### A table of volumes per atom for crystals of space group I-42m

The table below collects the volumes per atom for 11 crystals of space group I-42m, computed with PET-OMat-S in UPET. Mean atomic mass is different: there is no calculation behind it, just the chemical formula.

```
crystal     volume per atom (Å³)  mean atomic mass (u)
GaCu2AgSe4                 23.01                  77.6
BeHg3O4                    14.63                  84.3
Ga4As3P                    23.04                  66.8
Na3PO4                     14.04                  20.5
Zn2GeSnAs4                 24.87                  77.7
Be3HgO4                     9.27                  36.5
ZnIn2Se4                   28.55                  87.3
GaCd2AgSe4                 27.82                  89.8
Rb3NbSe4                   46.94                  83.1
Ag2HgSiTe4                 32.53                 119.4
Ni4PtRuSi6                 13.73                  58.3
```

Of all the crystals here, Rb3NbSe4 gives the largest volume per atom, 46.94 Å³, and Be3HgO4 the smallest volume per atom, 9.27 Å³. Most of the time, the crystal with the larger volume per atom is also the one with the higher mean atomic mass. One exception is Rb3NbSe4 against GaCd2AgSe4: Rb3NbSe4 has the larger volume per atom (46.94 Å³ against 27.82 Å³), yet its mean atomic mass is lower, 83.1 u against 89.8 u. A further pair goes against the trend. Comparing Ga4As3P with BeHg3O4, the volume per atom is 23.04 Å³ against 14.63 Å³, so Ga4As3P has the larger volume per atom, while its mean atomic mass comes out lower: 66.8 u against 84.3 u. On average, the 3 crystals that contain oxygen come to a volume per atom of 12.65 Å³, while the remaining crystals average 27.56 Å³.